Values for transverse speed of sound, shear modulus and elastic constant C12 of 14 crystals that contain selenium come from SevenNet-0 calculations run in SevenNet.

| crystal | transverse speed of sound (km/s) | shear modulus (GPa) | C12 (GPa) |
|---|---|---|---|
| Cd2SeS (R-3m) | 1.9 | 23.0 | 51 |
| Hg2SeS (P-4m2) | 1.1 | 9.5 | 30 |
| MgZnCd2Se4 (R3m) | 1.9 | 16.5 | 35 |
| ScInSe2 (R3m) | 1.7 | 14.8 | 22 |
| AlAuSe2 (P6_3/mmc) | 1.6 | 18.0 | 25 |
| Hg6TeSe5 (P3m1) | 1.0 | 7.8 | 37 |
| Hg6SeS5 (P3m1) | 1.3 | 11.7 | 41 |
| Ta2SeC (P-6m2) | 2.5 | 78.3 | 201 |
| Zn2TeSe (P4/mmm) | 2.0 | 26.7 | 42 |
| Zn3HgSe2S2 (P3m1) | 1.9 | 20.0 | 46 |
| Hg4TeSe3 (P3m1) | 1.0 | 7.4 | 36 |
| Hf2SeN2 (P-3m1) | 2.3 | 53.2 | 147 |
| Pb2TeSe (R-3m) | 1.6 | 20.6 | 24 |
| ZrSeO (P4/nmm) | 2.8 | 51.2 | 150 |

At 78.3 GPa, the shear modulus of Ta2SeC is the highest here. The shear modulus of Hg4TeSe3, 7.4 GPa, is the lowest. The shear modulus and the transverse speed of sound tend to move together: higher shear modulus, higher transverse speed of sound. Compare Pb2TeSe and MgZnCd2Se4: the shear modulus of Pb2TeSe is higher (20.6 GPa against 16.5 GPa), while its transverse speed of sound is lower (1.6 km/s against 1.9 km/s).